Table of elastic constant C44, density, Young's modulus and elastic constant C12: elemental crystals

Below are elastic constant C44, density, Young's modulus and elastic constant C12 of 7 elemental crystals, all computed with r2SCAN+D3(BJ) in GPAW.

| crystal | structure | C44 (GPa) | density (g/cm³) | Young's modulus (GPa) | C12 (GPa) |
|---|---|---|---|---|---|
| Sr | fcc | 11 | 2.631 | 15 | 11.14 |
| Te | P3_121 | 33 | 6.268 | 39 | 7.26 |
| Cd | hcp | 16 | 8.920 | 62 | 55.68 |
| As | R-3m | 43 | 5.764 | 78 | 46.01 |
| Ca | fcc | 18 | 1.579 | 25 | 16.33 |
| Tl | hcp | 9 | 11.659 | 14 | 33.89 |
| Na | bcc | 7 | 1.053 | 8 | 7.57 |

By and large, the crystals with the higher Young's modulus are also those with the higher elastic constant C44. Cd and Te break the pattern. The Young's modulus of Cd is higher (62 GPa against 39 GPa), but its elastic constant C44 is lower (16 GPa against 33 GPa).